### A data brief on point defects in crystals that contain oxygen: maximum gap near the Fermi level and defect formation energy

Listed here are 14 point defects in crystals that contain oxygen together with their maximum gap near the Fermi level and defect formation energy. The values come from PBE calculations run in Quantum ESPRESSO.

\begin{tabular}{lrrrr}
\hline
crystal & crystal structure & defect & max. gap near the Fermi level (eV) & defect formation energy (eV) \\
\hline
Rb3K3Au2O2 & P-4m2 & K-on-Rb antisite (site 1 of 2), cell of 30 atoms & 0.24 & -0.1 \\
Zn3CdO4 & P3m1 & Zn-on-Cd antisite, cell of 32 atoms & 0.33 & -1.1 \\
TiMnO3 & R3c & Mn vacancy, cell of 39 atoms & 0.34 & 1.2 \\
In2CdO4 & spinel & Cd vacancy, cell of 27 atoms & 0.82 & 5.4 \\
Ba2TaBiO6 & I4/m & O vacancy (5-fold site), cell of 29 atoms & 1.17 & 4.6 \\
MgCdSn2O6 & R3 & Mg vacancy, cell of 39 atoms & 1.68 & 8.9 \\
NaLiTa2O4 & P-3m1 & Na-on-Li antisite, −0.8\% biaxial strain in the (0001) plane, cell of 32 atoms & 1.73 & 1.1 \\
TaNbO5 & C2/m & Nb-on-Ta antisite, cell of 28 atoms & 1.77 & 0.7 \\
LaAgO2 & P6\_3/mmc & La-on-Ag antisite, cell of 32 atoms & 2.10 & -1.6 \\
Mg5CdO6 & C2/m & Cd-on-Mg antisite (site 2 of 3), cell of 36 atoms & 2.50 & 3.9 \\
Sc2O3 & C2/m & O vacancy (site 1 of 5), cell of 44 atoms & 2.59 & 0.3 \\
ZrHfO4 & Pc & Zr interstitial, cell of 25 atoms & 2.61 & 4.7 \\
La3YO6 & P3m1 & O interstitial, cell of 31 atoms & 3.72 & 0.5 \\
LaAlO3 & I4/mcm & O interstitial, cell of 41 atoms & 4.02 & 2.4 \\
\hline
\end{tabular}

Of all entries, the K-on-Rb antisite in Rb3K3Au2O2 shows the smallest maximum gap near the Fermi level, 0.24 eV, while the O interstitial in LaAlO3 shows the largest, 4.02 eV. No clear trend links the maximum gap near the Fermi level to the defect formation energy in the data shown. The mean maximum gap near the Fermi level is 3.28 eV among the 3 crystals that contain lanthanum and 1.43 eV among those that do not. Defect energies are given for neutral defects, with atoms exchanged with the pure elements.